The table below lists 15 films that contain indium. For each crystal it gives the minimum direct gap, ionisation energy and electron affinity. All values were calculated with PBE in VASP. The crystal structures were relaxed before these calculations. This was done with another method, PBEsol.

| crystal | crystal structure | film | minimum direct gap (eV) | ionisation energy (eV) | electron affinity (eV) |
|---|---|---|---|---|---|
| In2SbP(11-20) | R3m | 4.4 Å | 1.7 | 5.0 | 3.56 |
| AlInAs2(11-20) | R3m | 6.2 Å | 0.5 | 5.1 | 4.74 |
| AlInSbAs(11-20) | P3m1 | 13.0 Å | 0.8 | 4.9 | 4.06 |
| InN(110) | – | 11 Å, In at the surface | 0.5 | 5.2 | 4.78 |
| InAs(10-10) | wurtzite | 14.9 Å | 0.5 | 4.8 | 4.36 |
| InHO2(100) | Pmn2_1 | 9.9 Å | 1.8 | 6.5 | 4.72 |
| AlIn2SbP2(010) | Imm2 | 10.6 Å | 0.7 | 4.6 | 4.21 |
| In2CS(11-20) | P3m1 | 7.6 Å | 0.6 | 4.9 | 4.39 |
| GaIn2As3(100) | I-4m2 | 4.2 Å | 1.1 | 5.0 | 3.87 |
| AlInTeC(11-20) | R3m | 3.9 Å | 1.5 | 5.0 | 3.64 |
| Li2ScInO4(100) | I-4m2 | 4.2 Å | 2.7 | 5.3 | 2.83 |
| GaInAs2(11-20) | R3m | 10.4 Å | 0.8 | 4.9 | 4.08 |
| ScAlInN3(010) | Imm2 | 8.9 Å | 1.6 | 4.3 | 2.69 |
| InP(110) | zinc blende | 12.5 Å | 1.1 | 5.2 | 4.04 |
| AlIn2As3(11-20) | P3m1 | 6.3 Å | 0.7 | 5.1 | 4.63 |

Let us compare averages. The 6 crystals that contain arsenic have a mean minimum direct gap of 0.7 eV. The rest have a mean minimum direct gap of 1.4 eV. Now compare the minimum direct gap with the electron affinity. Crystals with a larger minimum direct gap mostly have a smaller electron affinity. This is a tendency, not a strict rule. Not every crystal follows this trend. Compare InHO2(100) with AlInSbAs(11-20). InHO2(100) has the larger minimum direct gap of the two, 1.8 eV against 0.8 eV. Yet its electron affinity is larger, 4.72 eV against 4.06 eV.